Each row is one of 8 crystals of two elements, with its mean nearest-neighbour distance and maximum zone-centre phonon frequency without LO shift as calculated with r2SCAN+rVV10 in the unnamed code.

| crystal | structure | mean nearest-neighbour distance (Å) | max. phonon at Γ, no LO shift (cm⁻¹) |
|---|---|---|---|
| Se2C | rutile | 1.691 | 1299 |
| Al2O3 | C2/m | 1.784 | 848 |
| GeC | zinc blende | 1.974 | 676 |
| CrBr3 | R-3 | 2.503 | 305 |
| AlRh | CsCl type | 2.573 | 295 |
| LiAg | CsCl type | 2.697 | 336 |
| PbS | P4/nmm | 2.837 | 175 |
| PbSe | P4/nmm | 2.968 | 112 |

Most of the time, the crystal with the higher maximum zone-centre phonon frequency without LO shift is the one with the smaller mean nearest-neighbour distance. Not every pair fits. With 336 cm⁻¹, LiAg has a higher maximum zone-centre phonon frequency without LO shift than CrBr3 (305 cm⁻¹), and still its mean nearest-neighbour distance of 2.697 Å is larger than that of CrBr3, 2.503 Å.